The table lists the elastic constant C33, elastic constant C13 and mean nearest-neighbour distance of 9 crystals that contain lithium, all calculated with PBEsol in Quantum ESPRESSO.

| crystal | C33 (GPa) | C13 (GPa) | mean nearest-neighbour distance (Å) |
|---|---|---|---|
| LiAlO2 (R-3m) | 255.99 | 31 | 1.96 |
| LiHF2 (R-3m) | 207.99 | 30 | 1.36 |
| Li2NbBiO6 (R-3) | 205.23 | 92 | 1.97 |
| LiBiO3 (R-3) | 81.15 | 18 | 2.10 |
| NaLiBr2 (P4/mmm) | 50.38 | 13 | 2.85 |
| NaLiTe (P4/nmm) | 41.65 | 16 | 2.90 |
| CsLiTe (P4/nmm) | 26.85 | 12 | 3.16 |
| LiI (wurtzite) | 23.75 | 12 | 2.74 |
| RbLiO (P4/nmm) | 0.87 | 3 | 2.28 |

The elastic constant C33 and the mean nearest-neighbour distance tend to move in opposite directions: a higher elastic constant C33 usually comes with a smaller mean nearest-neighbour distance. The tendency does not hold for NaLiTe and RbLiO. The elastic constant C33 of NaLiTe is higher (41.65 GPa against 0.87 GPa), but its mean nearest-neighbour distance is larger (2.90 Å against 2.28 Å). CsLiTe has the largest mean nearest-neighbour distance in the table, 3.16 Å, and LiHF2 has the smallest, at 1.36 Å.